Here we report the band gap, electron affinity and mean nearest-neighbour distance for 6 films that contain mercury, all calculated with PBE using VASP.

```
crystal            crystal structure    film  band gap (eV)  electron affinity (eV)  mean nearest-neighbour distance (Å)
TiHgN2(11-20)                   P3m1   3.4 Å            1.6                    2.84                                1.874
MgHg2SeS2(11-20)                P3m1   4.3 Å            2.1                    3.78                                2.422
ZnHgTeS(11-20)                  P3m1   6.5 Å            1.4                    4.24                                2.433
Zn3CdHg2Se6(010)                  Cm  12.7 Å            0.9                    4.69                                2.507
Zn2Hg3Te4Se(010)                  Cm   9.0 Å            0.9                    4.25                                2.642
Mg2ZnHgTe4(11-20)                R3m   9.1 Å            1.6                    3.87                                2.730
```

- At 4.69 eV, the electron affinity of Zn3CdHg2Se6(010) is the largest in the table. TiHgN2(11-20) sits at the other end with 2.84 eV.
- The band gap and the electron affinity tend to move in opposite directions: a larger band gap usually comes with a smaller electron affinity.
- The tendency does not hold for MgHg2SeS2(11-20) and TiHgN2(11-20). Although MgHg2SeS2(11-20) has a larger band gap (2.1 eV, against 1.6 eV for TiHgN2(11-20)), its electron affinity of 3.78 eV is larger than the 2.84 eV of TiHgN2(11-20).
- For the 3 crystals that contain selenium, the electron affinity averages 4.24 eV, compared with 3.65 eV for the rest.